**Table of ionisation energy and band gap for single layers**

The values in this table are ionisation energy and band gap for 12 single layers, calculated in GPAW at the PBE level.

```
crystal,ionisation energy (eV),band gap (eV)
CdSnCl6,7.98,2.991
Zn3SiGe2Cl18,7.40,2.389
TiCdBr3Cl3,7.34,1.705
CdBr2,7.29,3.237
TiCdBr5Cl,7.10,1.491
PtSn3S8,6.51,1.555
GaI3,6.20,1.421
SiGeSn2Se4S4,6.12,0.471
Y2Te3,5.82,1.223
AlGa5Te5Se,5.22,1.378
TiCl3,5.17,0.000
Ge4TeSe2S,4.48,1.111
```

At the top end of the ionisation energy column sits CdSnCl6 with 7.98 eV. At the bottom end sits Ge4TeSe2S with 4.48 eV. The band gap and the ionisation energy broadly move together here. A larger band gap usually means a higher ionisation energy, though not in every case.

CdBr2 and Zn3SiGe2Cl18 are a case where the trend breaks. Although CdBr2 has the larger band gap, at 3.237 eV versus 2.389 eV, its ionisation energy is lower, at 7.29 eV versus 7.40 eV. Among the crystals, 3 contain tellurium. Their average ionisation energy is 5.17 eV, against 6.79 eV for the rest of the table.